# Table of minimum direct gaps for crystals that contain magnesium

Calculations with PBEsol in SIESTA 5.4.2 yield the minimum direct gaps for 6 crystals that contain magnesium. These values make up the table. Before these calculations, the structures were relaxed with LDA. Unlike the other columns, the mean atomic mass requires no calculation beyond the formula.

```
crystal     structure  minimum direct gap (eV)  mean atomic mass (u)
MgZn2S3            Cc                      2.8                  41.9
MgZn3O4          C2/m                      2.0                  35.6
MgCd2HgTe4         Pm                      0.8                 120.0
MgSiO3           Pnma                      6.1                  20.1
MgS            P6_3mc                      3.5                  28.2
CaMgPt3O8         R3m                      1.4                  59.8
```

- Of all crystals in the table, MgSiO3 has the largest minimum direct gap, at 6.1 eV. The smallest minimum direct gap belongs to MgCd2HgTe4, at 0.8 eV.
- The minimum direct gap and the mean atomic mass broadly run in opposite directions.
- One exception is MgZn2S3. Its minimum direct gap of 2.8 eV exceeds the 2.0 eV of MgZn3O4, but its mean atomic mass (41.9 u) is higher than that of MgZn3O4 (35.6 u).